## A table of crystals of three elements: mean nearest-neighbour distance, density, minimum direct gap and effective hole mass

The table below lists the mean nearest-neighbour distance, density, minimum direct gap and effective hole mass of 9 crystals of three elements, all calculated with vdW-DF-cx in SIESTA 5.4.2.

```
crystal          structure  mean nearest-neighbour distance (Å)  density (g/cm³)  minimum direct gap (eV)  hole mass (mₑ)
ScB2N3                Fmm2                               1.5559             3.10                      2.1             1.0
LiVO3                  R-3                               1.7994             3.60                      2.6             1.9
Li4AgBr5            I4/mmm                               2.7238             4.18                      3.7             0.5
Sc2H3Br3               R32                               2.2303             4.33                      2.1             0.5
GaAlN2                  Cm                               1.9153             4.65                      2.9             0.6
CsPbF3    cubic perovskite                               2.6253             5.78                      2.9             0.4
SiSn3O8                R-3                               1.9260             6.77                      0.8             2.1
MoTeSe              P6_3mc                               2.6233             7.36                      1.2             1.1
Hg2Pb3S5              C2/m                               2.8157             8.17                      0.8             0.4
```

For mean nearest-neighbour distance, Hg2Pb3S5 sits at the upper end of the table with 2.8157 Å and ScB2N3 at the lower end with 1.5559 Å. The mean nearest-neighbour distance and the effective hole mass pull in opposite directions for most of these crystals, a larger mean nearest-neighbour distance generally coming with a smaller effective hole mass. The trend is not without exceptions. The mean nearest-neighbour distance of SiSn3O8 is larger than that of ScB2N3, 1.9260 Å compared with 1.5559 Å, but the effective hole mass of SiSn3O8 is larger: 2.1 mₑ against 1.0 mₑ. Another pair that goes against the trend is MoTeSe and GaAlN2. Although MoTeSe has a larger mean nearest-neighbour distance (2.6233 Å, against 1.9153 Å for GaAlN2), its effective hole mass is larger: 1.1 mₑ as opposed to 0.6 mₑ. With a mean nearest-neighbour distance of 1.9153 Å, GaAlN2 nearly matches SiSn3O8 at 1.9260 Å, yet the two part company on effective hole mass, with 0.6 mₑ and 2.1 mₑ.